This table gives calculated values of the effective electron mass, elastic constant C11 and lattice parameter a for 19 crystals of space group R3 that contain oxygen. The calculations used PBEsol and were carried out in the unnamed code.

```
crystal,electron mass (mₑ),C11 (GPa),a (Å)
AlGaO3,0.33,411.3,4.943
Mg2TiSiO6,2.08,370.2,4.921
LuAl2GaO6,0.36,362.6,5.071
ScAlGaInO6,0.34,345.4,5.122
ScGaO3,0.47,339.9,5.239
ScGa2InO6,0.30,328.9,5.186
Sc2AlInO6,0.49,327.3,5.229
Mg2GeSnO6,0.31,322.0,5.134
MgCdGeSnO6,0.23,319.9,5.252
Sc3InO6,0.58,309.4,5.355
YAlIn2O6,0.30,307.9,5.415
Y3AlO6,0.54,295.1,5.520
LaLuSc2O6,1.38,292.6,5.594
TiZn2PbO6,0.38,278.2,5.259
ZnCdSn2O6,0.17,258.7,5.420
SrZnSn2O6,0.23,247.4,5.483
Li4TaNb2BiO12,2.37,208.9,5.176
Li7NbO6,2.49,162.0,5.521
GeSb2O6,1.22,107.8,5.380
```

In the present set, the effective electron mass offers no clear indication of the elastic constant C11. The 4 crystals that contain tin have a mean effective electron mass of 0.24 mₑ, while the remaining crystals have a mean of 0.91 mₑ.